This data set lists the surface energy and work function of 12 films that contain oxygen, all calculated with PBE in CP2K.

```
crystal         crystal structure    film  surface energy (J/m²)  work function (eV)
VRuO4(010)                   Cmmm   6.7 Å                  0.451                6.34
InCuO2(10-10)                R-3m   5.8 Å                  1.151                5.56
TiNbO4(010)                  Cmmm  13.6 Å                  0.450                4.59
RhAgO2(11-20)                R-3m   7.8 Å                  1.228                4.49
CoAgO2(11-20)            P6_3/mmc   7.2 Å                  1.328                4.49
LiCoO2(11-20)                R-3m   5.7 Å                  2.078                4.30
SrRuO3(001)                  Pnma   5.5 Å                  0.957                4.28
HfWO4(101)                 P4/mmm   5.8 Å                  0.999                4.03
NaCoO2(11-20)                R-3m   4.4 Å                  1.514                3.33
Na3WMo2O6(100)               C2/m   5.1 Å                  1.595                2.32
Rb3PtO2(100)             P4_2/mnm   9.7 Å                  0.401                2.08
Sr2VO4(001)                I4/mmm  12.8 Å                  0.612                1.92
```

There is no clear connection between the work function and the surface energy among these crystals. LiCoO2(11-20) and SrRuO3(001) are a useful pair to compare. Their work function is nearly equal, 4.30 eV and 4.28 eV, while the surface energy differs clearly, 2.078 J/m² and 0.957 J/m².